Listed are 6 crystals of space group P6/mmm. For each, density of states near the Fermi level, volume per atom and lattice parameter c were calculated with MS1, using VASP.

```
crystal   DOS within 0.2 eV of the Fermi level (states/eV per atom)  volume per atom (Å³)   c (Å)
SrGa2Pt3                                                        0.3                 18.09  3.9537
CoSn                                                            0.4                 16.39  4.1651
SrGa2Au3                                                        0.4                 20.21  3.9966
SrGa2Ag3                                                        0.5                 20.62  4.2624
CoSb                                                            0.5                 16.58  4.0227
CoPb                                                            0.5                 18.00  4.3114
```

Lattice parameter c and volume per atom show no clear relation in this table. For the 3 entries that contain gallium, the mean volume per atom is 19.64 Å³. It is 16.99 Å³ for all other entries.